### Net spin moment per atom and formation energy of crystals that contain iron

For 12 crystals that contain iron, the net spin moment per atom and formation energy given below were obtained from PBE calculations performed with the unnamed plane-wave code.

```
crystal,structure,net moment per atom (μB),formation energy (eV/atom)
MnFe4Co2Pt,P4/mmm,2.1,-0.005
Fe7Co5NiPt,Amm2,2.1,-0.028
Fe2Co2Ni,I4mm,1.8,0.015
Fe3Sn,Fm-3m,1.6,0.092
MnFeCo2Ni4,Pmm2,1.4,-0.051
MnFe2Ni7Pt2,Pmm2,1.2,-0.158
FePd2Pt,Fmmm,1.0,-0.133
Li4Mn3FeAs4O16,Pm,0.7,-1.512
GaFeSb2O6,R3,0.5,-1.303
Ti4FeCo3,Im-3m,0.3,-0.406
ZrTiFe2H2,Amm2,0.1,-0.196
Mn2FeO3,P-3m1,0.0,-1.116
```

Among the crystals considered, Fe3Sn has the highest formation energy (0.092 eV/atom) and Li4Mn3FeAs4O16 the lowest (−1.512 eV/atom). The formation energy tends to be higher where the net spin moment per atom is larger, although the trend is not strict. Not all crystals follow this pattern. The net spin moment per atom is larger for Li4Mn3FeAs4O16 (0.7 μB) than for ZrTiFe2H2 (0.1 μB), whereas the formation energy of Li4Mn3FeAs4O16 (−1.512 eV/atom) is lower than that of ZrTiFe2H2 (−0.196 eV/atom). The trend is also broken by Fe7Co5NiPt relative to Fe3Sn: despite a larger net spin moment per atom (2.1 μB versus 1.6 μB), Fe7Co5NiPt shows a formation energy of −0.028 eV/atom, which is lower than the 0.092 eV/atom of Fe3Sn. The mean formation energy is −1.310 eV/atom for the 3 crystals that contain oxygen and −0.097 eV/atom for the rest of the set.

These results do not imply that all of the crystals can be prepared. Calculations of this kind are silent on that question, and some of the structures are hypothetical.